I used VASP with BEEF-vdW to calculate the volume per atom and density of the 9 crystals that contain silicon in this table. The mean atomic mass needs no calculation beyond the formula itself.

```
crystal	structure	mean atomic mass (u)	volume per atom (Å³)	density (g/cm³)
HfRuSi	Pnma	103	15.93	10.7
HfMoSi	P-62m	101	16.59	10.1
TaSiGe2	P-4m2	89	24.19	6.1
TaSiC2	P6_3mc	58	12.42	7.8
VMoSi2Ge2	Aem2	58	14.14	6.8
TiMo2Si6	C222	45	13.67	5.5
Si7Sn	R3m	39	22.12	3.0
MgZnSi	half-Heusler	39	19.15	3.4
Sr2SiGeO6	Pmma	37	10.82	5.7
```

I see no clear relation between volume per atom and mean atomic mass in this table. TaSiGe2 has the largest volume per atom in the table, 24.19 Å³, and Sr2SiGeO6 has the smallest volume per atom, 10.82 Å³.